The table lists bulk modulus, elastic constant C44, elastic constant C33 and Debye temperature for 9 crystals of space group R3. All values were calculated with PET-OMAD-S in UPET.

```
crystal     bulk modulus (GPa)  C44 (GPa)  C33 (GPa)  elastic Debye temperature (K)
Sc2AlGaSe6               71.54       26.6     108.80                         279.03
Al5InAsP5                77.19       32.2     150.36                         418.22
Li7TaO6                  96.64       77.8     180.35                         610.54
Sc3Al2GaN6              159.15       66.1     202.67                         589.62
Si5GeSnC5               166.96      100.6     347.71                         730.27
Ni4Si3Ge                168.66       25.7     211.85                         334.10
Si3Sn3N8                173.36       66.4     381.75                         523.26
Al2Ga3InN6              174.65       79.8     334.94                         607.84
Co3PdSi4                214.32       84.8     352.16                         522.92
```

Debye temperature spans from 279.03 K for Sc2AlGaSe6 to 730.27 K for Si5GeSnC5. So Si5GeSnC5 has the highest Debye temperature and Sc2AlGaSe6 the lowest Debye temperature. As a rule, a higher Debye temperature goes with a higher elastic constant C44. Some crystals may not follow it. Take Li7TaO6 and Co3PdSi4. Li7TaO6 has the higher Debye temperature, 610.54 K against 522.92 K. But its elastic constant C44 is lower, 77.8 GPa against 84.8 GPa. Keep in mind one limit. These calculations cannot tell whether every crystal here can be made. Some of them exist only on paper.